Data set on films that contain selenium, with minimum direct gap, ionisation energy and electron affinity

The table lists minimum direct gap, ionisation energy and electron affinity for 8 films that contain selenium, all calculated with revPBE in GPAW 26.7.0. Relaxation of the structures had been done with PBE, ahead of the calculations listed here.

```
crystal,crystal structure,film,minimum direct gap (eV),ionisation energy (eV),electron affinity (eV)
Cd2SeS(11-20),R-3m,7.9 Å,0.33,5.09,4.8
Hg5Te3Se2(100),C2,15.4 Å,0.52,5.25,4.7
CdSe(110),zinc blende,8.8 Å,1.42,5.65,4.2
Zn3CdSe2S2(11-20),P3m1,10.0 Å,1.81,5.67,3.9
Pb5Te2Se3(100),C2/m,12.9 Å,0.70,4.36,3.7
SnPb4Te4Se(100),Imm2,4.6 Å,1.13,4.30,3.2
Sb4Te5Se(010),C2/m,4.2 Å,1.48,4.61,3.2
NaBiSeS(11-20),R3m,4.1 Å,2.39,4.83,2.7
```

In minimum direct gap, the table spanned 0.33 eV (Cd2SeS(11-20)) to 2.39 eV (NaBiSeS(11-20)). On the whole, a larger minimum direct gap went with a smaller electron affinity in this table. Zn3CdSe2S2(11-20) and SnPb4Te4Se(100) did not fit the tendency. Zn3CdSe2S2(11-20) had the larger minimum direct gap, 1.81 eV against 1.13 eV, and still the larger electron affinity, 3.9 eV against 3.2 eV.